Using UPET 0.3.1 and PET-OMat-S, we obtained the change in volume per atom and distance to the site's neighbours of 16 point defects in crystals that contain magnesium, listed in the table that follows.

```
crystal     crystal structure                                           defect  change in volume (%)  mean distance to neighbours (Å)
MgAl2Ir               Heusler                       Cu-doped, cell of 32 atoms                 -1.09                            2.571
MgGeN2                   P3m1                       In-doped, cell of 36 atoms                  1.87                            2.063
CaYMg4                  F-43m                       Mn-doped, cell of 24 atoms                 -1.19                            2.944
MgZn3S4                  Pmm2     25% P, +3% biaxial strain in the (001) plane                  2.54                            2.499
MgZnGe2O6                  R3                       Sb-doped, cell of 40 atoms                  1.71                            2.010
MgZnTe2                 P-4m2                                         6.25% Sb                  0.16                            2.674
MgZnSe2                  P3m1                       Al-doped, cell of 36 atoms                  0.47                            2.459
Mg2InAgS4               I-42m                                            5% Bi                  2.23                            2.831
Mg2WB6                 P6/mmm                       Pb-doped, cell of 36 atoms                  4.35                            2.691
Mg2SeS                  F-43m                       Cl-doped, cell of 32 atoms                  0.92                            2.698
MgSnO3                    R-3                                           25% Al                 -3.64                            1.964
Mg2PBr                     Cm  25% Se, −3% biaxial strain in the (11-20) plane                  0.85                            2.592
Mg3BN3               P6_3/mmc                        P-doped, cell of 56 atoms                  3.59                            2.341
MgCd5S6                  P3m1                       As-doped, cell of 36 atoms                  1.01                            2.583
MgZn2Cd2O5                R3m                       Sb-doped, cell of 30 atoms                  0.33                            2.153
MgZn2O3                Cmc2_1                                          4.17% N                  0.13                            1.960
```

In this table, the change in volume per atom shows no clear dependence on the distance to the site's neighbours.